**Debye temperatures of crystals of space group C2/m that contain nitrogen**

For 15 crystals of space group C2/m that contain nitrogen we calculated the Debye temperatures with SevenNet-0 in SevenNet, and the table collects those values. Keep in mind that the mean atomic mass comes from the formula, not from the calculations.

| crystal | mean atomic mass (u) | elastic Debye temperature (K) |
|---|---|---|
| Sc7AlN8 | 28 | 742 |
| Ti6AlN7 | 29 | 833 |
| ZrHf3Ti2N6 | 67 | 492 |
| TaCd2N3 | 75 | 227 |
| Zr3Ti2NbN6 | 46 | 580 |
| TaNb3C2N2 | 64 | 491 |
| Sc3Al2N5 | 26 | 850 |
| Sc6InBiN8 | 44 | 593 |
| Zr2Hf2NbN5 | 70 | 457 |
| Zr2Hf3N5 | 79 | 436 |
| Mg2TaN3 | 45 | 513 |
| Hf5NbN6 | 89 | 387 |
| Zr4Hf2C3N3 | 67 | 540 |
| Ti4CN3 | 31 | 841 |
| Zr3HfN4 | 64 | 489 |

A crystal with a higher Debye temperature here usually has a lower mean atomic mass, though it isn't a strict rule. Against the trend, ZrHf3Ti2N6 has a higher Debye temperature than Zr3HfN4, 492 K against 489 K, and a mean atomic mass that is higher, 67 u against 64 u.

Another case of the same kind is Zr4Hf2C3N3 next to TaNb3C2N2. Here Zr4Hf2C3N3 sits at 540 K in Debye temperature and TaNb3C2N2 at 491 K, so Zr4Hf2C3N3 is the one whose Debye temperature is higher. Even so, Zr4Hf2C3N3 has a mean atomic mass of 67 u, which is higher than the 64 u of TaNb3C2N2. Averaged over the 3 crystals that contain aluminium, the Debye temperature is 808 K, while the others come to 504 K.